Lattice parameter a and density of states near the Fermi level for a set of crystals of space group P3m1 that contain selenium

Here are the lattice parameter a and density of states near the Fermi level for 15 crystals of space group P3m1 that contain selenium. All values were calculated with LDA, using VASP.

\begin{tabular}{lrr}
\hline
crystal & a (Å) & DOS within 0.2 eV of the Fermi level (states/eV per atom) \\
\hline
ZrTeSe & 3.76 & 0.277 \\
ScCoTeSe & 3.68 & 0.782 \\
LuCoTeSe & 3.74 & 0.713 \\
HfTeSe & 3.74 & 0.250 \\
TaWSeS3 & 3.23 & 0.401 \\
NbWSe2S2 & 3.26 & 0.457 \\
AlCoTeSe & 4.10 & 0.631 \\
Ti2Se3S & 3.41 & 0.310 \\
Ti2SeS3 & 3.34 & 0.257 \\
InAuSeS & 4.13 & 0.158 \\
GaAuSeS & 4.02 & 0.210 \\
NbWTe2Se2 & 3.44 & 0.586 \\
ReWSeS3 & 3.19 & 0.593 \\
CuSbSe2 & 3.91 & 0.528 \\
Hf2TeSe3 & 3.63 & 0.380 \\
\hline
\end{tabular}

The density of states near the Fermi level does not follow the lattice parameter a in any obvious pattern here. With lattice parameters a of 4.10 Å and 4.13 Å, AlCoTeSe and InAuSeS hardly differ in this respect. In density of states near the Fermi level, though, they are clearly apart: 0.631 states/eV per atom for AlCoTeSe and 0.158 states/eV per atom for InAuSeS.